# Computed defect formation energy, maximum shift of a host atom and maximum gap near the Fermi level of point defects in crystals that contain tellurium

Calculations with HSE06, performed in the unnamed code, yield the defect formation energy, maximum shift of a host atom and maximum gap near the Fermi level of the 9 point defects in crystals that contain tellurium listed below.

\begin{tabular}{lrrrrr}
\hline
crystal & crystal structure & defect & defect formation energy (eV) & max. shift of a host atom (Å) & max. gap near the Fermi level (eV) \\
\hline
Pb7TeSeS5 & R3m & S vacancy (site 2 of 5), cell of 41 atoms & 2.22 & 0.1 & 0.43 \\
ZnCd4Te4Se & I-4m2 & Cd-on-Te antisite (next to 2 Cd and 2 Zn), cell of 30 atoms & 3.54 & 0.9 & 0.69 \\
Zn3CdHg3Te7 & R3m & Hg-on-Zn antisite (site 1 of 3), cell of 42 atoms & 0.59 & 0.2 & 0.69 \\
MgZn6Te2Se5 & R3m & Se vacancy (site 5 of 5), cell of 41 atoms & 4.02 & 0.7 & 1.19 \\
LaBiTeO2 & I4mm & Bi-on-La antisite, cell of 25 atoms & 5.82 & 0.1 & 1.40 \\
Zn7Te4S3 & Imm2 & S vacancy (site 1 of 2), cell of 27 atoms & 3.71 & 0.8 & 1.51 \\
SrRuTeO6 & P312 & O vacancy, cell of 26 atoms & 2.94 & 0.2 & 1.94 \\
Mg3Cd3Te2S4 & Pm & Te vacancy (site 1 of 2), cell of 47 atoms & 2.30 & 0.8 & 2.01 \\
MgGaInTe4 & I-4 & In-on-Ga antisite, cell of 35 atoms & -0.02 & 0.2 & 2.14 \\
\hline
\end{tabular}

No systematic dependence of the maximum shift of a host atom on the defect formation energy can be discerned among the crystals listed.

Only neutral defects are treated, and the pure elements serve as the source and sink of the exchanged atoms.